For 15 crystals that contain arsenic, the density and volume per atom shown below come from calculations with MACE-MPA-0, run in MACE 0.3.16. Unlike the other columns, the mean atomic mass needs no calculation, since the formula alone fixes it.

| crystal | structure | density (g/cm³) | mean atomic mass (u) | volume per atom (Å³) |
|---|---|---|---|---|
| AlIn4As5 | I-4m2 | 5.1 | 86 | 28.3 |
| AlB2AsP2 | P3m1 | 3.4 | 31 | 15.2 |
| Li7MnAs4 | P-42m | 2.9 | 34 | 19.3 |
| GaInAs2 | F-43m | 5.2 | 84 | 26.8 |
| Sb7As | R3m | 6.2 | 116 | 31.2 |
| EuFe2As2 | I4/mmm | 8.3 | 83 | 16.6 |
| AlIn5As5P | Pm | 5.0 | 84 | 27.9 |
| Al4As2PN | R3m | 3.3 | 38 | 19.3 |
| GaAlAs2 | Pmc2_1 | 4.3 | 62 | 23.6 |
| Ga4CdAs4Se | R3m | 5.2 | 77 | 24.8 |
| InB2As2P | P3m1 | 5.1 | 53 | 17.2 |
| Al4GaAsP4 | Cm | 2.9 | 38 | 21.2 |
| Ga4SbAs2P | Pm | 5.0 | 73 | 24.4 |
| Ni4BiAs3 | Pmm2 | 8.8 | 84 | 15.8 |
| LaAs | zinc blende | 4.5 | 107 | 39.5 |

- Where the density is higher, the mean atomic mass is mostly higher too.
- Ga4CdAs4Se and LaAs go against this tendency. Ga4CdAs4Se has the higher density (5.2 g/cm³ against 4.5 g/cm³), yet its mean atomic mass is lower than that of LaAs: 77 u compared with 107 u.
- The explanation is space. Each atom of LaAs occupies 39.5 Å³, compared with 24.8 Å³ in Ga4CdAs4Se, and that more than offsets the greater mass of its atoms.
- On average, the density comes to 4.0 g/cm³ for the 6 crystals that contain aluminium, and to 5.7 g/cm³ for the rest.